# Calculated distance to the site's neighbours and change in volume per atom of point defects in crystals that contain tin

This table gives the distance to the site's neighbours and change in volume per atom for 7 point defects in crystals that contain tin. The values come from calculations with PBEsol, done in the unnamed code.

```
crystal,crystal structure,defect,mean distance to neighbours (Å),change in volume (%)
BeSnAsP,Cc,"B-doped, cell of 32 atoms",2.0546,-1.4
SnPb5Se2S4,Cm,"Bi-doped, cell of 36 atoms",2.8853,-0.1
SiGe2SnO8,Cmm2,12.5% Ga,1.9745,0.5
AuSn,NiAs type,25% Y,2.9002,1.8
SrSnO3,Imma,2.78% S,2.3635,2.1
Si4SnC5,R3m,"In-doped, cell of 40 atoms",2.1309,2.3
Ge3Sn2,Cm,16.7% Sb,2.8580,6.2
```

For these crystals, the distance to the site's neighbours and the change in volume per atom appear unrelated.